Calculated Young's modulus and elastic constant C11 of crystals of four elements

For 14 crystals of four elements, the Young's modulus and elastic constant C11 were calculated with vdW-DF-C09 using SIESTA, and the results are given below.

| crystal | structure | Young's modulus (GPa) | C11 (GPa) |
|---|---|---|---|
| In3AgSb2Te2 | P-4m2 | 43.25 | 67.32 |
| ScAlBi2O6 | R3 | 150.02 | 265.67 |
| Li2ZnSnS4 | I-42m | 50.29 | 65.92 |
| CdPbSeS | R3m | 65.10 | 86.87 |
| CsKCdSe2 | P-4m2 | 19.28 | 36.04 |
| CdMoSiO6 | P312 | 150.29 | 303.95 |
| BaCd2TeC | P3m1 | 65.76 | 80.53 |
| Ba2CaMoO6 | I4/m | 85.24 | 205.14 |
| ScAlIn2O6 | R3 | 195.66 | 313.26 |
| Ba2CaWO6 | I4/m | 135.30 | 207.94 |
| HfCdMoO6 | P312 | 140.78 | 282.63 |
| NaSr2SiI | P4mm | 20.98 | 46.01 |
| HfTiPb2O6 | P4/mmm | 249.39 | 317.19 |
| Ga2InSbAs2 | P3m1 | 71.38 | 92.92 |

At 317.19 GPa, the elastic constant C11 of HfTiPb2O6 is the highest in the table. The lowest is that of CsKCdSe2, at 36.04 GPa. Where the elastic constant C11 is higher, the Young's modulus is mostly higher too. In3AgSb2Te2 departs from this pattern relative to Li2ZnSnS4. Its elastic constant C11 is higher, 67.32 GPa against 65.92 GPa, while its Young's modulus is lower, 43.25 GPa against 50.29 GPa. Splitting the table gives a mean elastic constant C11 of 270.83 GPa for the 7 crystals that contain oxygen and 67.94 GPa for all others.